# The density and lattice parameter a of crystals of space group F-43m that contain oxygen

For 20 crystals of space group F-43m that contain oxygen, the table gives the density and lattice parameter a. These are calculated values, obtained with PET-OMat-S in UPET.

| crystal | density (g/cm³) | a (Å) |
|---|---|---|
| CaSO4 | 1.460 | 8.525 |
| TiSiO4 | 1.847 | 7.955 |
| Li5SbO | 2.438 | 7.774 |
| WSiO4 | 3.293 | 8.226 |
| NaLiTi4O8 | 3.643 | 8.604 |
| Al4NiPdO8 | 4.636 | 8.313 |
| SrCaZrFeO6 | 4.788 | 8.012 |
| Ni4SiGeO8 | 5.547 | 8.218 |
| SrCaZrHfO6 | 5.784 | 8.275 |
| BaCaCoWO6 | 6.497 | 8.081 |
| SrZrTiPbO6 | 6.545 | 8.132 |
| KEuHfNbO6 | 6.749 | 8.191 |
| BaSrFeBiO6 | 6.787 | 8.307 |
| KEuHfCrO6 | 6.799 | 7.967 |
| KEuHfMoO6 | 6.930 | 8.134 |
| BaSrHfSnO6 | 7.136 | 8.317 |
| SrEuHfSnO6 | 7.503 | 8.243 |
| LaZnTlMoO6 | 7.631 | 8.056 |
| KEuHfWO6 | 7.924 | 8.165 |
| TaFeGePbO6 | 8.282 | 7.891 |

The lattice parameter a spans from 7.774 Å for Li5SbO to 8.604 Å for NaLiTi4O8. Across the table, the lattice parameter a does not follow the density in any obvious way. Along KEuHfCrO6 7.967 Å, KEuHfMoO6 8.134 Å, KEuHfWO6 8.165 Å, where one element moves down its group and the rest stays the same, the lattice parameter a goes up at every step.

Whether all of these crystals can actually be made is not something these calculations tell us. Some exist only on paper.